## Table of mean nearest-neighbour distance, lattice parameter c and density for crystals of space group Fddd

This memo covers 6 crystals of space group Fddd. For each one the table gives the mean nearest-neighbour distance, lattice parameter c and density, calculated with r2SCAN+SOC in the unnamed plane-wave code.

| crystal | mean nearest-neighbour distance (Å) | c (Å) | density (g/cm³) |
|---|---|---|---|
| Mo | 2.6401 | 8.88 | 10.0 |
| Nb | 2.7409 | 9.89 | 8.4 |
| V | 2.4135 | 8.93 | 6.3 |
| Al2Ru | 2.5699 | 8.78 | 6.2 |
| LaHO | 2.4065 | 11.53 | 4.9 |
| Ti | 2.7617 | 9.35 | 4.6 |

The mean nearest-neighbour distance ranges from 2.4065 Å for LaHO to 2.7617 Å for Ti. There is no consistent pattern linking mean nearest-neighbour distance to lattice parameter c among these entries. A close match in mean nearest-neighbour distance does not mean a close match in lattice parameter c. V (2.4135 Å) and LaHO (2.4065 Å) show this, with lattice parameters c of 8.93 Å and 11.53 Å.